## Computed density of states near the Fermi level, mean nearest-neighbour distance and formation energy across crystals of space group I4/mmm

Calculated with rev-vdW-DF2 in CP2K 2026.2, the density of states near the Fermi level, mean nearest-neighbour distance and formation energy of 13 crystals of space group I4/mmm are collected in the table below.

```
crystal   DOS within 0.2 eV of the Fermi level (states/eV per atom)  mean nearest-neighbour distance (Å)  formation energy (eV/atom)
Ti4CN2                                                        0.614                                 2.08                       -1.49
HfTa2C3                                                       0.284                                 2.23                       -0.90
Hf4CN2                                                        0.456                                 2.23                       -1.55
Zr2HfN3                                                       0.302                                 2.25                       -1.99
Zr4CN2                                                        0.522                                 2.27                       -1.48
BaRh2As2                                                      0.639                                 2.67                       -0.69
TaPt2                                                         0.407                                 2.75                       -0.78
NbMo2                                                         0.518                                 2.75                       -0.11
TaW2                                                          0.399                                 2.76                       -0.11
SrAg2Ge2                                                      0.313                                 2.76                       -0.33
MoAs2                                                         0.700                                 2.78                        0.09
TaAs2                                                         0.469                                 2.78                       -0.21
Ti3Nb                                                         1.652                                 2.78                        0.08
```

Replacing one element by the next heavier one in its group does not shift the mean nearest-neighbour distance steadily: Ti4CN2 2.08 Å, Zr4CN2 2.27 Å, Hf4CN2 2.23 Å. Where the formation energy is higher, the mean nearest-neighbour distance is usually larger too. The tendency fails for Ti4CN2 and Zr2HfN3. Although Ti4CN2 has the higher formation energy, -1.49 eV/atom against -1.99 eV/atom, its mean nearest-neighbour distance of 2.08 Å is smaller than the 2.25 Å of Zr2HfN3.